## Density, minimum direct gap and mean nearest-neighbour distance of crystals that contain silicon

I calculated the density, minimum direct gap and mean nearest-neighbour distance of 8 crystals that contain silicon with PBE+rVV10L in VASP 6.6.1, and the table below lists the results.

```
crystal             density (g/cm³)  minimum direct gap (eV)  mean nearest-neighbour distance (Å)
HfSiGe4N8 (R3m)                6.82                      1.5                                 1.95
ZnSiO3 (R-3)                   5.08                      3.9                                 1.83
HfSi5N8 (I-4)                  4.82                      3.4                                 1.76
Si3Ge4Sn (P-43m)               4.32                      0.2                                 2.47
SiGe (Ama2)                    3.85                      0.4                                 2.39
SiGe (zinc blende)             3.81                      1.4                                 2.42
SiC (zinc blende)              3.18                      4.5                                 1.89
SiCO4 (F-43m)                  2.13                      5.6                                 1.41
```

The mean nearest-neighbour distance ranges from 1.41 Å for SiCO4 to 2.47 Å for Si3Ge4Sn. I see the mean nearest-neighbour distance and the minimum direct gap moving in opposite directions in most cases: a crystal with a larger mean nearest-neighbour distance usually has a smaller minimum direct gap. An exception I find is SiC, whose mean nearest-neighbour distance (1.89 Å) is larger than that of HfSi5N8 (1.76 Å) while its minimum direct gap (4.5 eV) is larger than that of HfSi5N8 (3.4 eV).